**Sheets that contain gallium and their calculated band gap and mean nearest-neighbour distance**

I ran PBE calculations in Quantum ESPRESSO for 17 sheets that contain gallium, and the table gives the resulting band gap and mean nearest-neighbour distance.

| crystal | band gap (eV) | mean nearest-neighbour distance (Å) |
|---|---|---|
| GaTlSeS | 0.42 | 2.561 |
| Ga6TeSe2S3 | 1.80 | 2.450 |
| Ga2TeS | 0.90 | 2.500 |
| GaAlN2 | 2.62 | 1.818 |
| ZnGa2P2I2 | 1.81 | 2.439 |
| Ga2GeTe4 | 0.00 | 2.800 |
| Ga3AlN4 | 2.42 | 1.830 |
| GaAl3N4 | 2.78 | 1.813 |
| Ga4Te2SeS | 1.02 | 2.510 |
| LiGaCl4 | 3.32 | 2.399 |
| GaN | 2.17 | 1.855 |
| GaSe | 1.83 | 2.482 |
| KGaSeS | 0.00 | 2.781 |
| GaSb | 0.00 | 2.567 |
| LiGaSeS | 0.00 | 2.458 |
| Ga2SeS | 2.01 | 2.428 |
| GaTlSe2 | 0.69 | 2.620 |

GaAl3N4 shows the smallest mean nearest-neighbour distance (1.813 Å), and Ga2GeTe4 the largest (2.800 Å). There is a general tendency for the mean nearest-neighbour distance to be smaller in crystals whose band gap is larger, with some departures. This does not hold for GaTlSe2 and LiGaSeS. Although the band gap of GaTlSe2 is larger (0.69 eV compared with 0.00 eV), its mean nearest-neighbour distance is larger (2.620 Å compared with 2.458 Å). Likewise, LiGaCl4 has a larger band gap than GaAlN2 (3.32 eV compared with 2.62 eV), while the mean nearest-neighbour distance of LiGaCl4, 2.399 Å, is larger than the 1.818 Å found for GaAlN2.